This table holds 6 films that contain titanium. The net spin moment per atom and work function shown for each were calculated with BLYP in SIESTA 5.4.2. All calculations start from structures relaxed with another method, PBEsol.

\begin{tabular}{lrrrr}
\hline
crystal & crystal structure & film & net moment per atom (μB) & work function (eV) \\
\hline
TiCu2Au(110) & P4/mmm & 4.5 Å & 0.12 & 3.82 \\
TiVO4(010) & Cmmm & 9.8 Å & 0.17 & 4.94 \\
TiNbO4(100) & I-4m2 & 5.9 Å & 0.00 & 3.20 \\
Ti2Co(100) & I4/mmm & 11.8 Å & 0.15 & 2.75 \\
TiFeSb(110) & half-Heusler & 4.2 Å & 0.33 & 3.45 \\
TiMnRhGe(110) & F-43m & 12.6 Å & 0.20 & 3.76 \\
\hline
\end{tabular}

No crystal in the table has a net spin moment per atom above that of TiFeSb(110) (0.33 μB) or below that of TiNbO4(100) (0.00 μB). Among these crystals, knowing the work function tells me little about the net spin moment per atom.